### Calculated band gaps of crystals of space group Imm2

The 11 crystals of space group Imm2 in the table below were treated with B3LYP in VASP, and their calculated band gaps are listed. Prior to these calculations, all structures were relaxed with r2SCAN. Unlike the other columns, the mean atomic mass is obtained from the formula rather than from the calculations.

<table>
<tr><th>crystal</th><th>mean atomic mass (u)</th><th>band gap (eV)</th></tr>
<tr><td>Hg3TeSeS</td><td>140.1</td><td>0.363</td></tr>
<tr><td>In3As2P</td><td>87.5</td><td>0.877</td></tr>
<tr><td>AlIn2Sb3</td><td>103.7</td><td>1.028</td></tr>
<tr><td>In4Cu4Se7S</td><td>81.1</td><td>1.085</td></tr>
<tr><td>In4Cu4Se5S3</td><td>75.3</td><td>1.205</td></tr>
<tr><td>AlIn2As3</td><td>80.2</td><td>1.320</td></tr>
<tr><td>In4Cu4SeS7</td><td>63.6</td><td>1.431</td></tr>
<tr><td>Cd3TeSeS</td><td>96.0</td><td>1.647</td></tr>
<tr><td>Ga3As2P</td><td>65.0</td><td>2.003</td></tr>
<tr><td>AlIn2P3</td><td>58.3</td><td>2.426</td></tr>
<tr><td>Al3As2P</td><td>43.6</td><td>2.778</td></tr>
</table>

A higher mean atomic mass is, on the whole, accompanied by a smaller band gap. The comparison of Cd3TeSeS with In4Cu4Se5S3 runs counter to this trend. Although Cd3TeSeS has the higher mean atomic mass of the two (96.0 u against 75.3 u), its band gap is larger (1.647 eV against 1.205 eV). In the series AlIn2P3 2.426 eV, AlIn2As3 1.320 eV, AlIn2Sb3 1.028 eV, in which a single element is replaced by the next one down its group, the band gap decreases at each step. Al3As2P shows the largest band gap (2.778 eV) and Hg3TeSeS the smallest (0.363 eV). The mean band gap is 2.021 eV for the 4 crystals that contain phosphorus and 1.154 eV for those that do not.